# Values of surface energy and minimum direct gap in films with (100) faces

The table below lists the surface energy and minimum direct gap of 7 films with (100) faces, all calculated with PBEsol in Quantum ESPRESSO.

\begin{tabular}{lrrrr}
\hline
crystal & crystal structure & film & surface energy (J/m²) & minimum direct gap (eV) \\
\hline
GeSnO4(100) & Pmn2\_1 & 9.2 Å & 1.7 & 0.513 \\
Pb3TeSeS(100) & I4mm & 8.7 Å & 0.2 & 0.832 \\
Cu2AgCl3(100) & I-4m2 & 7.5 Å & 0.0 & 0.906 \\
NaLiAsPN4(100) & I-4 & 12.4 Å & 1.7 & 1.191 \\
TiSiO4(100) & C2/m & 4.4 Å & 1.3 & 1.817 \\
GeO2(100) & P4\_2/mnm & 8.8 Å & 1.1 & 2.162 \\
BaHCl(100) & P4/nmm & 10.9 Å & 0.5 & 3.305 \\
\hline
\end{tabular}

Among the 3 crystals that contain oxygen, the surface energy averages 1.4 J/m², while the other crystals average 0.6 J/m². I could not find any clear connection between the surface energy and the minimum direct gap in these crystals.